## Calculated band gap, ionisation energy and electron affinity across sheets that contain selenium

For 9 sheets that contain selenium, the table gives the band gap, ionisation energy and electron affinity that SIESTA yields at the optB88-vdW level. The structures come from a prior relaxation with r2SCAN+D3(BJ).

| crystal | form | band gap (eV) | ionisation energy (eV) | electron affinity (eV) |
|---|---|---|---|---|
| AlSe | 4 layers | 1.475 | 5.013 | 3.54 |
| MoSe2 | 3 layers | 1.067 | 5.238 | 4.17 |
| Mo2SeS3 | 2 layers | 1.020 | 5.202 | 4.18 |
| WMoSe3S | 2 layers | 1.258 | 5.544 | 4.29 |
| Nb2SeS3Br4 | 3 layers | 1.254 | 5.642 | 4.39 |
| Bi2Se3 | 2 layers | 1.028 | 5.456 | 4.43 |
| BiSbTe2Se | 2 layers | 0.556 | 5.171 | 4.62 |
| ZrHf3Se8 | single layer | 0.689 | 5.920 | 5.23 |
| HfSeS | 2 layers | 0.845 | 6.119 | 5.27 |

Where the ionisation energy is higher, the electron affinity is usually larger too. WMoSe3S and BiSbTe2Se run against this tendency: WMoSe3S has the higher ionisation energy of the two (5.544 eV against 5.171 eV), yet its electron affinity, 4.29 eV, is smaller than that of BiSbTe2Se, 4.62 eV.